Minimum direct gaps in crystals that contain chlorine

For 14 crystals that contain chlorine, minimum direct gaps were calculated with r2SCAN+D3(BJ), using GPAW. The table gives the results. The crystal structures were relaxed beforehand with PBEsol. Unlike the other columns, the mean atomic mass needs no calculation. The formula fixes it.

<table>
<tr><th>crystal</th><th>minimum direct gap (eV)</th><th>mean atomic mass (u)</th></tr>
<tr><td>RbPbIBrCl (Pmmm)</td><td>1.6</td><td>107.0</td></tr>
<tr><td>Cs2Au2Br3Cl3 (Fmm2)</td><td>0.5</td><td>100.6</td></tr>
<tr><td>KPbIBrCl (Pmmm)</td><td>1.6</td><td>97.7</td></tr>
<tr><td>Cs2Ge2Br3Cl3 (Cm)</td><td>1.0</td><td>75.7</td></tr>
<tr><td>AgCl (rock salt)</td><td>3.8</td><td>71.7</td></tr>
<tr><td>RbCl (rock salt)</td><td>5.7</td><td>60.5</td></tr>
<tr><td>K2HgCl2F2 (I4/mmm)</td><td>4.0</td><td>55.4</td></tr>
<tr><td>Cu4BrCl3 (P3m1)</td><td>1.0</td><td>55.1</td></tr>
<tr><td>KAgCl2 (Cm)</td><td>2.4</td><td>54.5</td></tr>
<tr><td>NaAgCl2 (R3m)</td><td>2.5</td><td>50.4</td></tr>
<tr><td>K2NaGaCl6 (Fm-3m)</td><td>3.4</td><td>38.4</td></tr>
<tr><td>K2MgCl2F2 (I4/mmm)</td><td>6.0</td><td>30.2</td></tr>
<tr><td>NaBCl4 (Cmcm)</td><td>6.6</td><td>29.3</td></tr>
<tr><td>NaCl (rock salt)</td><td>6.0</td><td>29.2</td></tr>
</table>

NaBCl4 has the largest minimum direct gap in the table, 6.6 eV. Cs2Au2Br3Cl3 has the smallest, 0.5 eV. The table shows a tendency: a larger minimum direct gap goes mostly with a lower mean atomic mass.

The tendency does not always hold. For RbCl, the minimum direct gap is larger than for NaAgCl2 (5.7 eV against 2.5 eV), and still its mean atomic mass is higher (60.5 u against 50.4 u). Split the table into the 5 crystals that contain bromine and the rest. The mean minimum direct gap is 1.1 eV in the first group and 4.5 eV in the second. Such calculations leave open whether all of these crystals can be made. Some of them exist only on paper.